# Calculated surface energy and mean nearest-neighbour distance of films that contain silicon

This table holds calculated surface energy and mean nearest-neighbour distance for 7 films that contain silicon. I ran the calculations in UPET 0.3.1 at the PET-OMat-S level.

\begin{tabular}{lrrrr}
\hline
crystal & crystal structure & film & surface energy (J/m²) & mean nearest-neighbour distance (Å) \\
\hline
ZrTiSi2(010) & Pmc2\_1 & 5.1 Å & 2.1 & 2.522 \\
NbSi2(0001) & P6\_222 & 8.8 Å & 1.9 & 2.563 \\
HfCoSi(110) & half-Heusler & 6.1 Å & 1.7 & 2.370 \\
TiTaSi4(100) & Pmma & 3.6 Å & 1.6 & 2.485 \\
Pt2Si(100) & I4/mmm & 9.8 Å & 1.5 & 2.460 \\
TiNiSi2(100) & Pmn2\_1 & 7.6 Å & 1.4 & 2.406 \\
NiPdSiGe(100) & Pmn2\_1 & 10.0 Å & 1.2 & 2.355 \\
\hline
\end{tabular}

The mean nearest-neighbour distance tends to grow with the surface energy, with some exceptions. One deviation concerns HfCoSi(110) and Pt2Si(100): with 1.7 J/m² against 1.5 J/m², HfCoSi(110) has the higher surface energy, yet its mean nearest-neighbour distance, 2.370 Å, is smaller than the 2.460 Å of Pt2Si(100).